**Calculated interlayer binding energy and band gap of sheets that contain tellurium**

For 11 sheets that contain tellurium, the table gives the interlayer binding energy and band gap obtained from r2SCAN+D3(BJ) calculations in GPAW 26.7.0.

```
crystal,form,binding energy of the two layers (J/m²),band gap (eV)
Ti2PTe2,"parallel, Te over P",0.4413,0.00
NbTeSe,"turned 180°, Se over Nb",0.4291,0.00
MoTeS,"parallel, Te over Mo",0.4272,0.00
Sb2TeSe2,"turned 180°, Se over Te",0.3201,0.77
BiSbTe2S,"turned 180°, Te over Te",0.3099,0.68
BiSbTe2Se,"turned 180°, Te over Sb",0.3056,0.71
ZnSnTe2,"parallel, Te over a hollow",0.2601,0.30
GaInTeSe,"turned 180°, Te over In",0.2433,1.47
Ga2TeSe,"parallel, Se over a hollow",0.2409,1.40
Bi2Te2Se,"parallel, Te over Se",0.1776,0.80
InTe,"turned 180°, Te over Te",0.1350,1.62
```

The band gap and the interlayer binding energy tend to move in opposite directions: crystals with a larger band gap mostly show a lower interlayer binding energy. With a band gap of 0.77 eV, Sb2TeSe2 exceeds ZnSnTe2 (0.30 eV) in this respect, yet the interlayer binding energy of Sb2TeSe2, 0.3201 J/m², is higher than that of ZnSnTe2, 0.2601 J/m². The interlayer binding energy ranges from 0.1350 J/m² for InTe to 0.4413 J/m² for Ti2PTe2.